# The band gaps of crystals that contain oxygen

Calculations with PBEsol in CP2K gave the band gaps of 13 crystals that contain oxygen. These values are collected in the table. The geometries were not relaxed in these runs. They had been relaxed with r2SCAN before. The column of mean atomic mass is not output of the calculations. It is taken from the formula.

```
crystal,structure,mean atomic mass (u),band gap (eV)
Sr2CuWO6,I4/m,51.9,0.000
BaSrHf2O6,Imm2,67.8,3.798
Sr2Ti2As2OF2,I4/mmm,52.8,0.000
Nb2O5,I4/mmm,38.0,0.912
Li2Mn3GaO8,R-3m,26.9,0.000
TaNb3O8,Cmmm,49.0,0.000
Sr2RuSnO6,P4/mmm,49.1,0.000
K2TeO3,P-3,42.3,3.413
Zr2TiO6,I4/mmm,36.3,1.461
BaAl2SnO6,P4/mmm,40.6,0.000
SrTiO3,I4/mcm,36.7,1.857
KHf2FeO6,Amm2,54.8,0.622
Li2PdO2,Immm,30.5,1.113
```

No clear trend links the mean atomic mass to the band gap in these crystals.